The table listed the density of states near the Fermi level and defect formation energy of 7 oxygen interstitials in crystals that contain silicon, calculated with PBE in GPAW.

```
crystal    crystal structure                            defect  DOS within 0.4 eV of the Fermi level (states/eV per atom)  defect formation energy (eV)
Si4Ge3C                P-43m  O interstitial, cell of 33 atoms                                                      0.065                         −1.83
Si2Ge3C3                P3m1  O interstitial, cell of 33 atoms                                                      0.117                         −1.36
SiGeSn2                  R3m  O interstitial, cell of 29 atoms                                                      0.189                         −2.82
Si2GeSnC2               P3m1  O interstitial, cell of 25 atoms                                                      0.090                         −2.08
TiTaSi2C4               P3m1  O interstitial, cell of 33 atoms                                                      0.172                         −1.53
W3Si5Ge                   Cm  O interstitial, cell of 28 atoms                                                      0.197                          1.34
ZrSi                    Cmcm  O interstitial, cell of 25 atoms                                                      0.363                         −2.01
```

The defect formation energy ranged from −2.82 eV for the O interstitial in SiGeSn2 to 1.34 eV for the O interstitial in W3Si5Ge. Between the defect formation energy and the density of states near the Fermi level, the table revealed no consistent tendency. Defect energies were calculated for neutral defects, with atoms exchanged with the pure elements.